### Crystals of space group P4/mmm that contain copper: density and mean nearest-neighbour distance

The table lists the density and mean nearest-neighbour distance of 17 crystals of space group P4/mmm that contain copper, calculated with SevenNet-0 in SevenNet 0.13.0. The formula alone fixes the mean atomic mass, so it is not a result of the calculations.

```
crystal        density (g/cm³)  mean atomic mass (u)  mean nearest-neighbour distance (Å)
Ni2Cu2N                   8.04                  51.7                                2.019
CaCuO2                    4.69                  33.9                                2.081
BaLaCu2O6                 6.81                  49.9                                2.121
Ba2Ca2Cu3HgO8             5.91                  54.6                                2.133
CaCuS2                    3.46                  41.9                                2.479
Al4CuRu                   4.45                  45.4                                2.538
Mn3Al6CoCu2               5.50                  42.7                                2.554
CuMo                      9.58                  79.7                                2.583
CuRu                     10.36                  82.3                                2.589
NiCu2Ag                   9.29                  73.4                                2.639
AlCuPd2                   9.04                  75.8                                2.646
TiCu                      6.33                  55.7                                2.667
Al3Cu                     4.00                  36.1                                2.678
Al5CuWMo                  6.71                  59.8                                2.685
Cu2AgPd                   9.94                  85.3                                2.686
In2NiCu                   8.94                  88.0                                2.759
InCu                      8.37                  89.2                                2.852
```

- At 2.852 Å, the mean nearest-neighbour distance of InCu is the largest. At 2.019 Å, that of Ni2Cu2N is the smallest.
- As a tendency, the mean atomic mass is higher where the mean nearest-neighbour distance is larger.
- The tendency does not hold for Al3Cu against Ba2Ca2Cu3HgO8. With a mean nearest-neighbour distance of 2.678 Å against 2.133 Å, Al3Cu still has a mean atomic mass of 36.1 u, which is lower than the 54.6 u of Ba2Ca2Cu3HgO8.